# Calculated mean nearest-neighbour distance, birefringence and band gap for crystals of space group R-3m

The table lists the mean nearest-neighbour distance, birefringence and band gap of 13 crystals of space group R-3m, all calculated with PBE in VASP.

```
crystal,mean nearest-neighbour distance (Å),"birefringence, extraordinary less ordinary index",band gap (eV)
LiHF2,1.373,0.1007,8.076
BaSrF4,2.574,0.0033,6.485
KNaCl2,2.966,0.0032,4.957
RbNaF2,2.548,-0.0018,5.571
NaScF4,2.151,-0.0026,6.098
SrMgCl4,2.709,-0.0142,3.777
CsNaF2,2.631,-0.0268,5.460
NaAgCl2,2.820,-0.0604,2.484
MgSiN2,1.998,-0.0774,4.169
SrMgI4,3.028,-0.0903,1.786
CsLuS2,2.921,-0.1454,2.102
BaMgC2O6,1.542,-0.1955,4.060
NaYO2,2.362,-0.2132,4.266
```

The birefringence and the band gap mostly go up together in this table. Compare NaAgCl2 and NaYO2. The birefringence of NaAgCl2 is higher, -0.0604 against -0.2132, but its band gap is smaller: 2.484 eV against 4.266 eV. We find the highest birefringence for LiHF2, at 0.1007, and the lowest birefringence for NaYO2, at -0.2132.